### Density and volume per atom for a set of crystals with the rutile structure

The table below lists the density and volume per atom of 6 crystals with the rutile structure, all calculated with PBE in VASP.

```
crystal  density (g/cm³)  volume per atom (Å³)
Tl2Se               4.54                  59.4
Cd2Au               8.30                  28.1
HfPt2              13.34                  23.6
PtS2                7.59                  18.9
Ru2Br               8.46                  18.4
Be2Cd               4.23                  17.1
```

Knowing the density of a crystal here tells us little about its volume per atom. To obtain the density, divide the mean atomic mass (in u) by the volume per atom (in Å³) and multiply by 1.6605. The answer is then in g/cm³. For the volume per atom, the extremes are Tl2Se (59.4 Å³) and Be2Cd (17.1 Å³), the former being the largest and the latter the smallest.